**Density of states near the Fermi level and Fermi velocity for a set of crystals that contain copper**

For this exercise we computed the density of states near the Fermi level and Fermi velocity of 9 crystals that contain copper with PBE, using FLEUR MaX-R8.1, and collected the results in the following table. All calculations start from structures that were relaxed with PBEsol in a previous step. The mean atomic mass is included for comparison. It follows from the formula rather than from any calculation.

| crystal | structure | DOS within 0.2 eV of the Fermi level (states/eV per atom) | mean atomic mass (u) | mean Fermi velocity (×10⁵ m/s) |
|---|---|---|---|---|
| NiCu | P4/nmm | 1.063 | 61.1 | 2.680 |
| Ta3Cu | Cu3Au type | 1.159 | 151.6 | 3.827 |
| Hf2Cu | I4/mmm | 0.496 | 140.2 | 4.162 |
| CuRu3 | P-6m2 | 0.729 | 91.7 | 5.097 |
| TaCu | R-3m | 0.758 | 122.2 | 5.423 |
| Cu2Pt | I4/mmm | 0.365 | 107.4 | 8.062 |
| Al2CuAg | P3m1 | 0.272 | 56.3 | 8.629 |
| Al2CuAg | P4/mmm | 0.370 | 56.3 | 8.825 |
| InCu | P4/nmm | 0.380 | 89.2 | 11.120 |

As for the Fermi velocity, the two ends of the range are marked by InCu with 11.120 ×10⁵ m/s and by NiCu with 2.680 ×10⁵ m/s. Crystals with a higher density of states near the Fermi level tend to have a lower Fermi velocity. Contrary to this tendency, TaCu has a higher density of states near the Fermi level than Hf2Cu (0.758 states/eV per atom against 0.496 states/eV per atom), while its Fermi velocity is higher (5.423 ×10⁵ m/s against 4.162 ×10⁵ m/s). Likewise, the Fermi velocity of InCu, 11.120 ×10⁵ m/s, is higher than that of Cu2Pt, 8.062 ×10⁵ m/s, even though the density of states near the Fermi level of InCu is higher (0.380 states/eV per atom versus 0.365 states/eV per atom).